Screening crystals of space group P-3m1 that contain sulfur by formation energy, mean nearest-neighbour distance, density of states near the Fermi level and band gap

This screening covered 14 crystals of space group P-3m1 that contain sulfur. Their formation energy, mean nearest-neighbour distance, density of states near the Fermi level and band gap were computed with r2SCAN in VASP 6.6.1 and are collected in the table.

| crystal | formation energy (eV/atom) | mean nearest-neighbour distance (Å) | DOS within 0.2 eV of the Fermi level (states/eV per atom) | band gap (eV) |
|---|---|---|---|---|
| LiCu4S4 | -0.50 | 2.260 | 0.24 | 0.000 |
| Cu4AgS4 | -0.26 | 2.273 | 0.24 | 0.000 |
| NaCu4S4 | -0.50 | 2.288 | 0.25 | 0.000 |
| Be2PbS3 | -0.48 | 2.440 | 0.07 | 0.000 |
| PdPtS2 | -0.17 | 2.509 | 0.38 | 0.000 |
| GaAuS2 | -0.15 | 2.560 | 0.24 | 0.000 |
| Y2NbTe2S | -1.16 | 2.796 | 0.72 | 0.000 |
| Hg2PbS3 | -0.26 | 2.812 | 0.12 | 0.000 |
| SbAs2Te2S | 0.21 | 2.872 | 0.46 | 0.000 |
| Y2AsTe2S | -1.05 | 2.887 | 0.80 | 0.000 |
| Bi2SbS3 | -0.04 | 2.921 | 0.51 | 0.000 |
| In3Te2S | -0.41 | 2.966 | 0.41 | 0.000 |
| Y2SbTe2S | -1.18 | 2.986 | 0.54 | 0.000 |
| Bi2SbTe2S | -0.02 | 3.069 | 0.57 | 0.000 |

The mean nearest-neighbour distance ranges from 2.260 Å for LiCu4S4 to 3.069 Å for Bi2SbTe2S. Crystals with a larger mean nearest-neighbour distance tend to have a higher density of states near the Fermi level as well, though not without exceptions. The trend has exceptions. In3Te2S has a larger mean nearest-neighbour distance than Y2NbTe2S (2.966 Å against 2.796 Å), yet its density of states near the Fermi level, 0.41 states/eV per atom, is lower than that of Y2NbTe2S, 0.72 states/eV per atom. Likewise, Hg2PbS3 has a larger mean nearest-neighbour distance than NaCu4S4 (2.812 Å and 2.288 Å), and yet the density of states near the Fermi level is lower for Hg2PbS3, with 0.12 states/eV per atom as opposed to 0.25 states/eV per atom for NaCu4S4. With almost equal mean nearest-neighbour distance, 2.872 Å for SbAs2Te2S and 2.887 Å for Y2AsTe2S, the two crystals still differ clearly in density of states near the Fermi level: 0.46 states/eV per atom and 0.80 states/eV per atom.